# Point defects in crystals that contain zirconium: change in volume per atom and distance to the site's neighbours

UPET calculations at the PET-OMat-S+D3(BJ) level provide the change in volume per atom and distance to the site's neighbours listed here for 16 point defects in crystals that contain zirconium.

```json
[
  {"crystal": "ZrTiPb2O6", "crystal structure": "I4mm", "defect": "25% Bi", "change in volume (%)": -0.58, "mean distance to neighbours (Å)": 2.35},
  {"crystal": "ZrS2", "crystal structure": "CdI2 type", "defect": "Cl-doped, cell of 27 atoms", "change in volume (%)": -0.49, "mean distance to neighbours (Å)": 2.69},
  {"crystal": "Zr2SeS3", "crystal structure": "P3m1", "defect": "8.33% As", "change in volume (%)": -0.30, "mean distance to neighbours (Å)": 2.67},
  {"crystal": "ZrHfBr8", "crystal structure": "P2", "defect": "S-doped, cell of 40 atoms", "change in volume (%)": -0.22, "mean distance to neighbours (Å)": 2.25},
  {"crystal": "Sr2ZrHfO6", "crystal structure": "I4/m", "defect": "La-doped, cell of 30 atoms", "change in volume (%)": -0.12, "mean distance to neighbours (Å)": 2.67},
  {"crystal": "Zr2Sn2SeS7", "crystal structure": "P3m1", "defect": "25% Sb", "change in volume (%)": 0.12, "mean distance to neighbours (Å)": 2.63},
  {"crystal": "ZrHf4Se10", "crystal structure": "P-3m1", "defect": "3.33% Sb", "change in volume (%)": 0.21, "mean distance to neighbours (Å)": 2.88},
  {"crystal": "ZrHf3Se2S6", "crystal structure": "Cm", "defect": "As-doped, cell of 24 atoms", "change in volume (%)": 0.40, "mean distance to neighbours (Å)": 2.68},
  {"crystal": "ZrHfO4", "crystal structure": "C2/m", "defect": "25% Sb", "change in volume (%)": 0.48, "mean distance to neighbours (Å)": 2.11},
  {"crystal": "ZrTiS4", "crystal structure": "P-3m1", "defect": "Ga-doped, cell of 24 atoms", "change in volume (%)": 0.54, "mean distance to neighbours (Å)": 2.47},
  {"crystal": "ZrO2", "crystal structure": "Ccce", "defect": "6.25% N, −3.6% biaxial strain in the (110) plane", "change in volume (%)": 0.56, "mean distance to neighbours (Å)": 2.42},
  {"crystal": "ZrTiSn2O6", "crystal structure": "R3m", "defect": "In-doped, cell of 40 atoms", "change in volume (%)": 0.69, "mean distance to neighbours (Å)": 2.09},
  {"crystal": "Zr2TeSO2", "crystal structure": "P2_1", "defect": "N-doped, cell of 24 atoms", "change in volume (%)": 0.87, "mean distance to neighbours (Å)": 2.00},
  {"crystal": "ZrHfS4", "crystal structure": "P-3m1", "defect": "I-doped, cell of 36 atoms", "change in volume (%)": 1.68, "mean distance to neighbours (Å)": 2.96},
  {"crystal": "ZrSn3Se4S4", "crystal structure": "P3m1", "defect": "Sb-doped, cell of 36 atoms", "change in volume (%)": 1.76, "mean distance to neighbours (Å)": 2.89},
  {"crystal": "ZrZnN2", "crystal structure": "P3m1", "defect": "Ge-doped, cell of 36 atoms", "change in volume (%)": 2.92, "mean distance to neighbours (Å)": 2.53}
]
```

For this set of crystals, change in volume per atom and distance to the site's neighbours vary without any clear connection. The largest distance to the site's neighbours in the table belongs to I-doped ZrHfS4 (2.96 Å), the smallest to N-doped Zr2TeSO2 (2.00 Å). The 6 crystals that contain oxygen have a mean distance to the site's neighbours of 2.27 Å, the others one of 2.67 Å.